### Computed Young's modulus, longitudinal speed of sound and formation energy of crystals of three elements

We calculate the Young's modulus, longitudinal speed of sound and formation energy of 12 crystals of three elements with LDA, using Quantum ESPRESSO 7.5, and collect the results below.

| crystal | structure | Young's modulus (GPa) | longitudinal speed of sound (km/s) | formation energy (eV/atom) |
|---|---|---|---|---|
| CdPb2S3 | P-3m1 | 77 | 3.862 | -0.60 |
| SrPb3S4 | Pm-3m | 85 | 3.960 | -1.06 |
| In3As2P | I-4m2 | 76 | 4.329 | -0.20 |
| ZrPtGe | half-Heusler | 177 | 4.939 | -1.05 |
| Ca2PCl | R-3m | 68 | 5.555 | -1.82 |
| Y3C2Br | P-3m1 | 148 | 5.603 | -0.93 |
| VRuSi | half-Heusler | 113 | 6.228 | -0.25 |
| Al2CoCu | Heusler | 193 | 6.590 | -0.40 |
| SiSn3C4 | P-43m | 263 | 6.902 | 0.58 |
| ZrGeO4 | I-4m2 | 154 | 7.181 | -2.79 |
| Nb2CN | P4/mmm | 499 | 8.546 | -1.03 |
| TiAlN2 | P4/mmm | 497 | 10.733 | -1.74 |

TiAlN2 has the highest longitudinal speed of sound in the table, at 10.733 km/s, and CdPb2S3 the lowest, at 3.862 km/s. The longitudinal speed of sound and the Young's modulus mostly increase together across the table. One exception is Ca2PCl compared with SrPb3S4. Its longitudinal speed of sound is higher (5.555 km/s against 3.960 km/s), while its Young's modulus is lower (68 GPa against 85 GPa). Another exception involves VRuSi and ZrPtGe. VRuSi shows the higher longitudinal speed of sound, 6.228 km/s versus 4.939 km/s, but its Young's modulus of 113 GPa is lower than the 177 GPa of ZrPtGe.